For 10 crystals of two elements, we worked out the density, volume per atom and maximum atomic spin moment. The method was PBEsol, and the program was Quantum ESPRESSO 7.5. The table shows the values.

```
crystal             density (g/cm³)  volume per atom (Å³)  max. spin moment of an atom (μB)
FePt (CsCl type)             15.267                 13.65                               3.0
Ni3Pd (Pmmm)                 10.146                 11.56                               0.8
FeCo5 (P2/m)                  9.180                 10.57                               2.5
FeTe (NiAs type)              8.551                 17.81                               1.8
Mn3Ge (Cu3Au type)            8.506                 11.59                               1.7
CrSn2 (P6_422)                8.123                 19.72                               2.7
Co4B3 (C2/c)                  7.922                  8.03                               0.3
TiFe2 (P6_3/mmc)              7.441                 11.87                               0.9
NiO (R-3m)                    7.094                  8.74                               1.3
MnSe (rock salt)              5.979                 18.60                               4.1
```

In most cases, a larger volume per atom goes with a larger maximum atomic spin moment. There may be exceptions. TiFe2 does not fit the trend when compared with FeCo5. It has the larger volume per atom of the two (11.87 Å³ and 10.57 Å³). However, its maximum atomic spin moment is smaller (0.9 μB and 2.5 μB). One more exception is Ni3Pd compared with NiO. Its volume per atom is larger, 11.56 Å³ against 8.74 Å³. Its maximum atomic spin moment is smaller, 0.8 μB against 1.3 μB. Of all the crystals, MnSe has the largest maximum atomic spin moment (4.1 μB). Co4B3 has the smallest maximum atomic spin moment (0.3 μB).